**Calculated formation energy, mean nearest-neighbour distance and density of crystals that contain molybdenum**

Calculations with PBE, run in VASP, provide the formation energy, mean nearest-neighbour distance and density of the 8 crystals that contain molybdenum listed below. The mean atomic mass is obtained from the formula, not from the computational results.

| crystal | structure | formation energy (eV/atom) | mean atomic mass (u) | mean nearest-neighbour distance (Å) | density (g/cm³) |
|---|---|---|---|---|---|
| AgMo | Pmma | 0.5067 | 101.9 | 2.6909 | 10.247 |
| TaW2Mo2 | I4/mmm | −0.0762 | 148.1 | 2.7526 | 14.997 |
| WMoN2 | P-6 | −0.1232 | 77.0 | 2.0383 | 11.594 |
| WMoC | P2_12_12 | −0.1333 | 97.3 | 2.1065 | 12.833 |
| WMoN2 | Pnnm | −0.3122 | 77.0 | 2.1835 | 12.583 |
| W3Mo5N8 | Cm | −0.3519 | 71.5 | 2.1653 | 11.636 |
| Nb2Mo4N3 | C2/m | −0.5241 | 68.0 | 2.0957 | 8.857 |
| ZrNb2MoN4 | Cm | −0.9478 | 53.6 | 2.2190 | 8.054 |

Among the crystals in the table, AgMo has the highest formation energy, at 0.5067 eV/atom, while ZrNb2MoN4 has the lowest, at −0.9478 eV/atom. As a rule, those crystals whose formation energy is higher also have a mean atomic mass that is higher. Not every pair follows the trend. AgMo, whose formation energy is higher than that of TaW2Mo2 (0.5067 eV/atom versus −0.0762 eV/atom), has a mean atomic mass of 101.9 u, which is lower than the 148.1 u found for TaW2Mo2. Those 5 crystals in the table that contain nitrogen average −0.4518 eV/atom in formation energy, while the others average 0.0991 eV/atom.